**Crystals that contain tellurium: shear modulus, Poisson's ratio and mean nearest-neighbour distance**

Here we compare 8 crystals that contain tellurium by their shear modulus, Poisson's ratio and mean nearest-neighbour distance. All values come from calculations with r2SCAN+rVV10 in the unnamed plane-wave code.

| crystal | shear modulus (GPa) | Poisson's ratio | mean nearest-neighbour distance (Å) |
|---|---|---|---|
| W4Te3S5 (Cm) | 35.1 | 0.21 | 2.48 |
| Mo3Te5Se (R3) | 23.5 | 0.25 | 2.58 |
| MoTeSe (P6_3mc) | 32.8 | 0.21 | 2.60 |
| GeSnTe (P2_1/m) | 14.6 | 0.32 | 2.66 |
| Ge3Sn5Te4 (Cm) | 15.2 | 0.30 | 2.67 |
| As2Te2Se (R-3m) | 23.4 | 0.23 | 2.80 |
| GeTe (R3m) | 28.6 | 0.19 | 2.81 |
| Sc2Te2Se (R-3m) | 22.4 | 0.22 | 2.83 |

- When we move to crystals whose shear modulus is higher, the Poisson's ratio mostly becomes lower.
- Compare Mo3Te5Se with Sc2Te2Se: the shear modulus is 23.5 GPa for Mo3Te5Se and 22.4 GPa for Sc2Te2Se, while the Poisson's ratio is 0.25 and 0.22. So the crystal with the higher shear modulus here has the higher Poisson's ratio.
- The lowest Poisson's ratio belongs to GeTe (0.19), the highest Poisson's ratio to GeSnTe (0.32).